## Formation energy, density and mean nearest-neighbour distance of crystals of four elements

The table below lists the formation energy, density and mean nearest-neighbour distance of 10 crystals of four elements, all calculated with PBE in the unnamed code.

```
crystal      structure  formation energy (eV/atom)  density (g/cm³)  mean nearest-neighbour distance (Å)
Zr2NbAl3N6        P3m1                       -1.19             5.98                                2.121
AlFe6PN2         I-42m                       -0.26             6.89                                1.986
Ca2ZrNbO6         I4/m                       -2.98             4.60                                2.127
BaMnPbAs          Imm2                       -0.36             6.87                                2.928
Ba4Cu2S3O3          Cm                       -1.64             5.09                                2.342
Sr3Nb2ZnO9       P-3m1                       -2.71             5.49                                2.148
CdHgTeS           P3m1                       -0.29             6.28                                2.663
NiCu3Ag2Sn2        R3m                        0.09             9.05                                2.653
YAlIn2N4          Cmmm                       -0.44             6.78                                2.217
Ga2InAs2P         Imm2                       -0.32             4.91                                2.452
```

A higher density mostly comes with a higher formation energy in this table, though not in every case. Counterexample: Zr2NbAl3N6, density 5.98 g/cm³, formation energy -1.19 eV/atom, against Ga2InAs2P, density 4.91 g/cm³, formation energy -0.32 eV/atom. The density is higher for Zr2NbAl3N6, the formation energy lower. BaMnPbAs and CdHgTeS are another exception: BaMnPbAs has the higher density (6.87 g/cm³ against 6.28 g/cm³), yet its formation energy is lower (-0.36 eV/atom against -0.29 eV/atom). The highest formation energy in the table belongs to NiCu3Ag2Sn2 (0.09 eV/atom). The lowest formation energy belongs to Ca2ZrNbO6 (-2.98 eV/atom). Splitting the table, the 3 entries that contain oxygen come out at a mean formation energy of -2.44 eV/atom, compared with -0.40 eV/atom for the remainder.

PBE typically overestimates volumes slightly, and the densities are correspondingly a little too low.